# Summary of minimum optical phonon frequency and elastic constant C33 for crystals that contain zinc

The table below gives the calculated minimum optical phonon frequency and elastic constant C33 of 8 crystals that contain zinc, obtained with PET-OMAD-S in UPET. The mean atomic mass column is derived from the formula and is not a result of the runs.

```
crystal            min. optical phonon at Γ (cm⁻¹)  mean atomic mass (u)  C33 (GPa)
Zn4PbSe2S3 (I4mm)                            13.88                    72      51.06
CaZnGaPt (R3m)                               85.43                    93      66.03
ZrZnCu2Se4 (I-4)                             56.81                    75      82.87
Zn4TeSe2S (I-4)                              63.87                    72      83.52
LiZn2 (P6/mmm)                              -37.64                    46     114.85
Zn2AlAg2As (P4mm)                            25.65                    75     150.30
MgZnAu6 (P4/mmm)                             50.83                   159     168.26
ZnBe5 (P6/mmm)                              -76.63                    18     279.10
```

Of these crystals, CaZnGaPt has the highest minimum optical phonon frequency, at 85.43 cm⁻¹, whilst ZnBe5 has the lowest minimum optical phonon frequency, at -76.63 cm⁻¹. The minimum optical phonon frequency generally follows the mean atomic mass: where one is higher, the other is usually higher. One exception is Zn2AlAg2As, whose mean atomic mass of 75 u is higher than the 72 u of Zn4TeSe2S, whilst its minimum optical phonon frequency, 25.65 cm⁻¹, is lower than 63.87 cm⁻¹.

Where a phonon frequency in the table is negative, it should be read as imaginary, so the structure is not stable in this form.